## On the refractive index and band gap of crystals of three elements

For 9 crystals of three elements, the refractive index and band gap were calculated with PBE, using Quantum ESPRESSO. The results are collected in the following table. The crystal structures had been relaxed beforehand with LDA.

| crystal | long-wavelength refractive index | band gap (eV) |
|---|---|---|
| Zr2SN2 (P6_3/mmc) | 3.092 | 0.608 |
| PbTiO3 (P4mm) | 2.720 | 1.622 |
| ScInN2 (P3m1) | 2.594 | 1.577 |
| KNbO3 (P4mm) | 2.424 | 1.657 |
| CaTiO3 (P4mm) | 2.352 | 2.259 |
| CaZnO2 (P3m1) | 2.017 | 1.756 |
| HfSiO4 (I-4m2) | 1.946 | 4.245 |
| Rb2TeCl6 (Fm-3m) | 1.927 | 2.319 |
| Na3ClO (Pm-3m) | 1.697 | 2.345 |

Of all the crystals listed, Zr2SN2 had the highest refractive index and Na3ClO the lowest. As a tendency, the band gap decreased across the table as the refractive index increased. This did not hold for PbTiO3 and ScInN2. The refractive index of PbTiO3 was higher (2.720 against 2.594), while its band gap was larger (1.622 eV against 1.577 eV).